What follows is a table of 7 crystals of three elements. The effective hole mass, band gap and effective electron mass given for each were calculated in VASP with HSE06.

```
crystal     structure  hole mass (mₑ)  band gap (eV)  electron mass (mₑ)
YVO4         I4_1/amd            4.14          4.557                 1.1
Ca2GeO4        I4/mmm            1.24          5.104                 0.4
ZnSiN2         Pna2_1            1.08          4.836                 0.3
GeSnS4         P222_1            0.72          3.425                 0.5
TaIrGe   half-Heusler            0.61          1.647                 0.3
Bi2SeO2        I4/mmm            0.46          1.145                 0.2
Pb2TeSe        P4/mmm            0.11          0.557                 0.1
```

The largest effective hole mass in the table belongs to YVO4 (4.14 mₑ), the smallest to Pb2TeSe (0.11 mₑ). Crystals with a larger band gap tend to have a larger effective hole mass as well, though the rule is not without exceptions. One departure from the rule is found in Ca2GeO4, whose band gap of 5.104 eV is larger than the 4.557 eV of YVO4, while its effective hole mass of 1.24 mₑ is smaller than the 4.14 mₑ of YVO4. Among the 3 crystals that contain oxygen, the mean effective hole mass is 1.95 mₑ. The remaining crystals have a mean of 0.63 mₑ.